Table of defect formation energy and maximum gap near the Fermi level for point defects in crystals that contain zinc

The following table holds the defect formation energy and maximum gap near the Fermi level of 12 point defects in crystals that contain zinc. Each value was obtained from a PBE calculation in GPAW.

\begin{tabular}{lrrrr}
\hline
crystal & crystal structure & defect & defect formation energy (eV) & max. gap near the Fermi level (eV) \\
\hline
Zn2SiGeN4 & Pc & Si-on-Ge antisite, cell of 32 atoms & -2.2 & 2.626 \\
ZnIn2S4 & spinel & Li interstitial, cell of 29 atoms & -0.5 & 1.022 \\
Zn2SeS & P-4m2 & S-on-Se antisite, cell of 32 atoms & -0.2 & 1.496 \\
ZnO & rock salt & O vacancy, cell of 31 atoms & 1.4 & 1.215 \\
Mg3ZnO4 & R-3m & O interstitial, cell of 33 atoms & 2.4 & 2.975 \\
MgZn3O4 & Pm-3m & Zn-on-Mg antisite, cell of 32 atoms & 2.9 & 0.993 \\
Zn3SeS2 & Cm & Zn interstitial, +1.2\% biaxial strain in the (11-20) plane, cell of 25 atoms & 2.9 & 0.488 \\
ZnSiN2 & P3m1 & N-on-Si antisite, cell of 36 atoms & 3.2 & 1.524 \\
Zn5CdSeS5 & P3m1 & S vacancy (site 1 of 5), cell of 35 atoms & 3.6 & 1.383 \\
MgZnO2 & Cm & O vacancy (site 8 of 8), cell of 31 atoms & 4.2 & 1.412 \\
ZnTe & zinc blende & Zn-on-Te antisite, cell of 32 atoms & 4.6 & 0.752 \\
MgZn2O3 & Cmc2\_1 & Zn vacancy (site 2 of 2), cell of 23 atoms & 5.5 & 1.621 \\
\hline
\end{tabular}

The maximum gap near the Fermi level does not follow the defect formation energy in any evident way. At 2.975 eV, the maximum gap near the Fermi level of the O interstitial in Mg3ZnO4 is the largest in the table. At the other end stands the Zn interstitial in Zn3SeS2, with 0.488 eV.

All defects considered here carry no charge. Their energies are given for exchange of atoms with the pure elements.